Defect formation energy and maximum gap near the Fermi level for a set of point defects in crystals that contain oxygen

The table below gives the defect formation energy and maximum gap near the Fermi level of 8 point defects in crystals that contain oxygen. All values were calculated with r2SCAN in GPAW.

```
crystal       crystal structure                                             defect  defect formation energy (eV)  max. gap near the Fermi level (eV)
BaTi2PbO6                  Amm2          O vacancy (site 2 of 4), cell of 29 atoms                           5.3                               1.763
Ba2BiSbCl2O4               Amm2  Bi-on-Ba antisite (site 2 of 2), cell of 30 atoms                           6.2                               2.335
Ta2O5                      Cmmm                  Ti interstitial, cell of 29 atoms                           0.6                               2.325
GeSnO4                     P2/c                       Sn vacancy, cell of 23 atoms                          11.7                               1.120
Al2SiO5                     P-1  Al-on-Si antisite (site 1 of 2), cell of 32 atoms                           2.5                               6.554
Si3GeO8                      C2                   F interstitial, cell of 25 atoms                           0.4                               3.995
Si3SnO8                    Cmmm                   O interstitial, cell of 25 atoms                           3.0                               4.496
TiO2                     P2_1/c                       Ti vacancy, cell of 23 atoms                          15.4                               1.285
```

If one sorts the crystals by maximum gap near the Fermi level, the defect formation energy mostly moves the other way: a larger maximum gap near the Fermi level tends to come with a lower defect formation energy. The tendency does not hold for the Al-on-Si antisite in Al2SiO5 and the F interstitial in Si3GeO8. With 6.554 eV against 3.995 eV, the Al-on-Si antisite in Al2SiO5 has the larger maximum gap near the Fermi level, but with 2.5 eV against 0.4 eV, its defect formation energy is higher. No crystal in the table exceeds the maximum gap near the Fermi level of the Al-on-Si antisite in Al2SiO5, which is 6.554 eV, and none falls below that of the Sn vacancy in GeSnO4, which is 1.120 eV. The 3 crystals that contain silicon have a mean maximum gap near the Fermi level of 5.015 eV. For the others, the mean is 1.766 eV.